## Table of calculated volume per atom, transverse speed of sound, Poisson's ratio and shear modulus: crystals that contain fluorine

Below are 10 crystals that contain fluorine, each with its volume per atom, transverse speed of sound, Poisson's ratio and shear modulus as calculated with PBEsol in Quantum ESPRESSO.

```
crystal   structure  volume per atom (Å³)  transverse speed of sound (km/s)  Poisson's ratio  shear modulus (GPa)
CsRbSnF6       P3m1                  18.1                              1.52            0.301                10.68
HgPb3F8       Pm-3m                  16.2                              1.62            0.379                21.78
PbClF        P4/nmm                  19.8                              1.70            0.336                21.23
ZnCd2F6       P-3m1                  12.2                              1.92            0.406                22.60
K4Cl3F        Pm-3m                  28.0                              2.31            0.271                11.13
CsLi3F4       Pm-3m                  16.4                              2.42            0.301                17.06
KF        rock salt                  18.6                              2.66            0.267                18.40
Na4Cl3F       Pm-3m                  20.2                              2.75            0.251                16.87
SrCaF4       P4/mmm                  14.6                              3.09            0.298                36.99
KLiF2        P4/mmm                  14.8                              3.17            0.266                23.55
```

Of all entries, K4Cl3F reaches the largest volume per atom (28.0 Å³), while ZnCd2F6 shows the smallest (12.2 Å³). Where the shear modulus is higher, the volume per atom is mostly smaller. PbClF departs from this tendency: its shear modulus is higher than that of CsRbSnF6 (21.23 GPa against 10.68 GPa), yet its volume per atom is larger (19.8 Å³ against 18.1 Å³). The 3 crystals that contain chlorine have a mean volume per atom of 22.7 Å³, the others a mean of 15.8 Å³.